## Crystals of three elements and their volume per atom and density

I ran 9 crystals of three elements through VASP at the PBE level. The table gives their volume per atom and density.

| crystal | structure | volume per atom (Å³) | density (g/cm³) |
|---|---|---|---|
| Li3AgF4 | Im-3m | 10.80 | 3.9 |
| AlIn2As3 | Cm | 27.40 | 4.9 |
| Cd2SnF6 | I4/mmm | 14.76 | 5.7 |
| Zn2CdO3 | Cm | 13.81 | 5.8 |
| Cd5SeS4 | Immm | 21.42 | 6.0 |
| Ge4SnPb3 | P3m1 | 32.45 | 6.6 |
| CdPbTe2 | Pmn2_1 | 34.83 | 6.9 |
| Li2Au3F6 | C2/m | 14.78 | 7.3 |
| Fe2CoNi2 | I4/mmm | 11.39 | 8.4 |

I looked for a relation between density and volume per atom. In this table there isn't a clear one. For reference: density equals mean atomic mass over volume per atom. Take mass in u and volume in Å³, then multiply by 1.6605 for g/cm³. The 3 crystals that contain fluorine have a mean volume per atom of 13.45 Å³. The others average 23.55 Å³.